Calculated band gaps for crystals that contain tellurium

The table below covers 8 crystals that contain tellurium. Its columns give the band gaps. None of these values was measured. They come from HSE03 calculations in VASP. The geometry of each crystal was relaxed earlier, using PBEsol. The mean atomic mass is not a calculated result. It follows from the formula.

| crystal | structure | mean atomic mass (u) | band gap (eV) |
|---|---|---|---|
| Rb2TeBr3Cl3 | R3m | 72 | 2.7 |
| Ba3Te2Se | P-6m2 | 124 | 2.3 |
| Na2TeBr3Cl3 | R3m | 58 | 2.6 |
| SrTe | rock salt | 108 | 2.2 |
| K3NaTe2O8 | P-3m1 | 37 | 4.0 |
| Cs2TeBr3Cl3 | R3m | 82 | 2.8 |
| K2TeBr3Cl3 | R3m | 61 | 2.7 |
| KInTe2 | I4/mcm | 102 | 1.6 |

- Of all crystals here, K3NaTe2O8 has the largest band gap: 4.0 eV. KInTe2 has the smallest band gap: 1.6 eV.
- Compare the band gap with the mean atomic mass. On the whole, a larger band gap comes with a lower mean atomic mass.
- Compare Cs2TeBr3Cl3 with Na2TeBr3Cl3. The band gap is 2.8 eV for Cs2TeBr3Cl3 and 2.6 eV for Na2TeBr3Cl3. By the tendency, you would expect the opposite of what we find: the mean atomic mass of Cs2TeBr3Cl3 is higher, 82 u against 58 u.